# Crystals of space group P4mm: calculated Young's modulus and effective hole mass

The table below lists the Young's modulus and effective hole mass of 7 crystals of space group P4mm, which I calculated with PBEsol in the unnamed plane-wave code.

```
crystal    Young's modulus (GPa)  hole mass (mₑ)
W2SO5                       91.0           1.297
Th2PIO2                     99.8           0.340
Th2BrN2Cl                  108.5           1.093
ZrTiPb2O6                  119.9           0.512
CaTi2PbO6                  126.8           0.785
HfTiPb2O6                  130.9           0.524
TiSnPb2O6                  137.7           0.577
```

The Young's modulus ranges from 91.0 GPa for W2SO5 to 137.7 GPa for TiSnPb2O6. Within this table, the Young's modulus does not follow the effective hole mass in either direction. Crystals that contain lead (4 of them) average 128.8 GPa in Young's modulus, while the remaining ones average 99.8 GPa.